## Films with (010) faces: ionisation energy, mean nearest-neighbour distance, electron affinity and minimum direct gap

This page collects calculated ionisation energy, mean nearest-neighbour distance, electron affinity and minimum direct gap for 17 films with (010) faces. The calculations used PBE as implemented in Quantum ESPRESSO.

```
crystal	crystal structure	film	ionisation energy (eV)	mean nearest-neighbour distance (Å)	electron affinity (eV)	minimum direct gap (eV)
ZrO2(010)	–	8 Å, Zr at the surface	3.71	2.030	1.7	2.0
Sr2HfO4(010)	Pbam	15.5 Å	4.33	2.200	1.5	2.8
SnPb2S3(010)	P2_1/m	8.4 Å	4.62	2.700	3.2	1.5
Ga2In3As5(010)	Cm	8.5 Å	4.92	2.552	4.0	0.9
ZnHg2Te3(010)	Imm2	20.6 Å	4.97	2.741	4.7	0.3
Zr2TiO6(010)	–	8 Å, Ti at the surface	5.06	1.958	2.7	2.3
In4SbAsP2(010)	Cm	4.4 Å	5.14	2.575	3.6	1.7
Zn3Te2S(010)	Cm	6.3 Å	5.26	2.444	3.7	1.6
Na2ZnGeO4(010)	C2/m	6.1 Å	5.29	1.971	2.9	2.5
LiPbIO(010)	C2/m	8.1 Å	5.36	2.145	2.7	2.7
CuTe2Br(010)	P2_1/c	12.0 Å	5.45	2.508	5.2	0.3
Cd4Se3S(010)	Cm	6.5 Å	5.88	2.584	4.1	1.7
TeO2(010)	P2_12_12_1	5.1 Å	5.91	1.874	2.8	3.1
Ti2N2O(010)	Cc	7.7 Å	6.26	1.880	4.5	1.8
TaTlS3(010)	Pnma	3.5 Å	6.36	2.410	5.1	1.3
TaAlO4(010)	Pbcn	17.1 Å	6.97	1.864	3.7	3.3
LuTaO4(010)	Pc	10.2 Å	7.14	1.946	2.4	4.7
```

The mean nearest-neighbour distance is largest for ZnHg2Te3(010) and smallest for TaAlO4(010), with values of 2.741 Å and 1.864 Å. The mean nearest-neighbour distance mostly runs against the minimum direct gap. A crystal whose minimum direct gap is larger usually has a smaller mean nearest-neighbour distance. An exception appears with Sr2HfO4(010), whose minimum direct gap of 2.8 eV exceeds that of Ti2N2O(010) (1.8 eV). Its mean nearest-neighbour distance, 2.200 Å, is nevertheless larger than that of Ti2N2O(010), 1.880 Å. SnPb2S3(010) and CuTe2Br(010) also go against the trend: SnPb2S3(010) has the larger minimum direct gap (1.5 eV against 0.3 eV), yet its mean nearest-neighbour distance is larger than that of CuTe2Br(010) (2.700 Å against 2.508 Å).